Below you will find 9 point defects in crystals that contain tellurium. Their maximum gap near the Fermi level and substitution energy were calculated with optB88-vdW, and CP2K 2026.2 was the program used.

```
crystal	crystal structure	defect	max. gap near the Fermi level (eV)	substitution energy (eV)
Bi2Te3	R-3m	S-doped, cell of 35 atoms	0.5	-0.2
As2Te3	P-1	Bi-doped, cell of 50 atoms	0.5	-0.5
SnSb2Te4	R-3m	I-doped, cell of 28 atoms	0.2	-0.2
WTeS	P-3m1	As-doped, −2.25% biaxial strain in the (0001) plane, cell of 24 atoms	0.3	-0.3
Sb2TeSe2	R3m	As-doped, cell of 35 atoms	0.3	1.2
WTe2	P6_3/mmc	Bi-doped, cell of 24 atoms	0.7	1.6
W3MoTe2Se6	Pmm2	Sb-doped, cell of 24 atoms	0.6	1.2
Cs2TeI6	Fm-3m	Hf-doped, cell of 36 atoms	0.9	-4.3
WMoTeSe3	Cm	Sb-doped, cell of 24 atoms	0.9	2.0
```

A quick scan shows that the substitution energy ranges from -4.3 eV for Hf-doped Cs2TeI6 up to 2.0 eV for Sb-doped WMoTeSe3. Next, look at maximum gap near the Fermi level against substitution energy. Here the values do not follow any clear pattern. Here every defect is neutral, and the energies assume that atoms are exchanged with the pure elements.